What you see in the table are the longitudinal speed of sound, isotopically pure lattice thermal conductivity at 300 K, minimum optical phonon frequency and Poisson's ratio of 7 crystals that contain phosphorus, calculated with PBEsol using the unnamed code.

| crystal | structure | longitudinal speed of sound (km/s) | lattice thermal conductivity at 300 K, single isotopes (W/(m K)) | min. optical phonon at Γ (cm⁻¹) | Poisson's ratio |
|---|---|---|---|---|---|
| Al2In2BiP3 | Amm2 | 4.605 | 9 | 32.75 | 0.2952 |
| Al5As4P | Imm2 | 6.112 | 40 | 74.51 | 0.2700 |
| CuPSe | Pnma | 4.835 | 7 | 45.06 | 0.3460 |
| In7Sb2As4P | R3m | 3.878 | 8 | 21.48 | 0.3044 |
| Al6SbP5 | P3m1 | 6.891 | 25 | 41.41 | 0.2826 |
| In4SbAs2P | R3m | 3.973 | 10 | 29.44 | 0.3014 |
| In6Sb2AsP3 | P3m1 | 4.042 | 8 | 24.12 | 0.3064 |

The longitudinal speed of sound is highest for Al6SbP5 (6.891 km/s) and lowest for In7Sb2As4P (3.878 km/s). If you sort by longitudinal speed of sound, the minimum optical phonon frequency tends to climb along with it. It is a tendency, not a strict rule. Not every pair fits. For Al6SbP5 the longitudinal speed of sound is 6.891 km/s and for Al5As4P it is 6.112 km/s, so Al6SbP5 is ahead there. Its minimum optical phonon frequency, however, is lower: 41.41 cm⁻¹ for Al6SbP5, 74.51 cm⁻¹ for Al5As4P. If we split the table, the 4 crystals that contain indium average 4.125 km/s in longitudinal speed of sound, and the others average 5.946 km/s.